# Minimum direct gaps of crystals of three elements

I ran CAM-B3LYP calculations in VASP 6.6.1 for 6 crystals of three elements, and the table collects their minimum direct gaps. Before these calculations, the structures had been relaxed with r2SCAN. Mean atomic masses are not from the calculations but from the formulas.

| crystal | structure | minimum direct gap (eV) | mean atomic mass (u) |
|---|---|---|---|
| YAgS2 | P3m1 | 6.138 | 65 |
| YAgSe2 | P3m1 | 5.322 | 89 |
| YAgTe2 | P3m1 | 5.017 | 113 |
| Bi2SeO2 | I4/mmm | 4.783 | 106 |
| Al3Sb2As | Imm2 | 4.531 | 67 |
| Ga3AlAs4 | P-43m | 3.919 | 67 |

The largest minimum direct gap in the table belongs to YAgS2 (6.138 eV), the smallest to Ga3AlAs4 (3.919 eV). In this set, minimum direct gap and mean atomic mass do not seem to be related in any clear way. YAgS2 6.138 eV, YAgSe2 5.322 eV, YAgTe2 5.017 eV: replacing one element by heavier members of its group lowers the minimum direct gap at every step. The 3 crystals that contain yttrium have a mean minimum direct gap of 5.492 eV. The others average 4.411 eV.